Work function, mean nearest-neighbour distance and density of states near the Fermi level, films that contain germanium

Below are work function, mean nearest-neighbour distance and density of states near the Fermi level of 13 films that contain germanium. All values were calculated with PBEsol in the unnamed code.

```
crystal             crystal structure                     film  work function (eV)  mean nearest-neighbour distance (Å)  DOS within 0.2 eV of the Fermi level (states/eV per atom)
Ti2VSi2Ge(001)                      –    9 Å, V at the surface               4.430                               2.4975                                                      0.951
Zr3Ti3SiGe2(10-10)              P-62m                   12.1 Å               3.644                               2.6377                                                      0.904
TiGe2(100)                       Fddd                    6.2 Å               4.078                               2.5425                                                      0.876
Co4SiGe3(010)                      Cm                    7.3 Å               4.823                               2.2714                                                      0.851
TiSiGe(001)                      C2/c                    8.6 Å               3.884                               2.5261                                                      0.805
Fe6GeSn(0001)                       –   8 Å, Ge at the surface               4.659                               2.4818                                                      0.766
Ti2SiGe(010)                     C2/m                    7.3 Å               4.053                               2.6132                                                      0.742
LaNi2Ge2(100)                  I4/mmm                    8.3 Å               3.959                               2.4473                                                      0.683
Ta2NbSi2Ge4(001)                    –  13 Å, Ge at the surface               4.382                               2.6101                                                      0.679
RhGe(001)                       P2_13                    7.3 Å               4.627                               2.4733                                                      0.630
ThGe2(001)                          –  10 Å, Th at the surface               3.570                               2.7298                                                      0.577
HfTiSi2Ge2(110)                  F222                   10.7 Å               4.100                               2.5597                                                      0.478
NiPdSiGe(001)                    P2_1                   16.7 Å               4.604                               2.3534                                                      0.394
```

Between work function and density of states near the Fermi level the table shows no evident link. With work function at 4.078 eV for TiGe2(100) and 4.100 eV for HfTiSi2Ge2(110), density of states near the Fermi level still separates them: 0.876 states/eV per atom and 0.478 states/eV per atom.